The shear modulus and Debye temperature of crystals that contain tin as calculated

Listed here are the shear modulus and Debye temperature of 10 crystals that contain tin, each value calculated with PBE in CP2K.

```
crystal           structure  shear modulus (GPa)  elastic Debye temperature (K)
LaSn3            Cu3Au type                24.09                         199.32
Sn2SeS                 R-3m                30.91                         264.23
Sn3PbS4                R-3m                31.86                         267.72
WSn2                 P6_422                59.06                         276.37
Sr6SnPbO2             Fm-3m                34.40                         277.52
Si2Ge3Sn               Imm2                45.61                         362.95
Ca6SnPbO2             Fm-3m                43.63                         367.13
FeRu2Sn             Heusler                84.88                         386.87
MgSnO3                  R-3                73.70                         539.70
CaSnO3     cubic perovskite                82.14                         558.62
```

The Debye temperature ranges from 199.32 K for LaSn3 to 558.62 K for CaSnO3. I find that a higher Debye temperature usually goes with a higher shear modulus here. The tendency does not hold for Ca6SnPbO2 and WSn2. The Debye temperature of Ca6SnPbO2 is higher (367.13 K against 276.37 K), but its shear modulus (43.63 GPa) is lower than that of WSn2 (59.06 GPa). The crystals WSn2 and Sr6SnPbO2 have nearly the same Debye temperature (276.37 K and 277.52 K), but their shear modulus differs clearly: 59.06 GPa against 34.40 GPa. The 4 crystals that contain oxygen have a mean Debye temperature of 435.74 K, the others one of 292.91 K.